## Results for crystals of space group P-6m2 that contain sulfur: minimum direct gaps

Listed below are the minimum direct gaps of 9 crystals of space group P-6m2 that contain sulfur. The numbers come from calculations with r2SCAN+rVV10 as the method and VASP 6.6.1 as the code. The structures used here had been relaxed beforehand with a different method, rev-vdW-DF2. The column of mean atomic mass comes from the formula, not from the calculations.

```
crystal  mean atomic mass (u)  minimum direct gap (eV)
ZnGeSeS                    62                    0.570
WMoS4                      68                    1.624
ZnPbS2                     84                    0.697
In2SeS                     85                    0.882
ZnSnS2                     62                    0.679
Ga2SeS                     63                    1.496
CdSnS2                     74                    0.686
ZnSnSeS                    74                    1.277
HgSnS2                     96                    0.249
```

For this set of crystals, knowing the minimum direct gap says little about the mean atomic mass. Replacing one element by the next in its group, as in ZnSnS2 0.679 eV, CdSnS2 0.686 eV, HgSnS2 0.249 eV, changes the minimum direct gap without a consistent direction.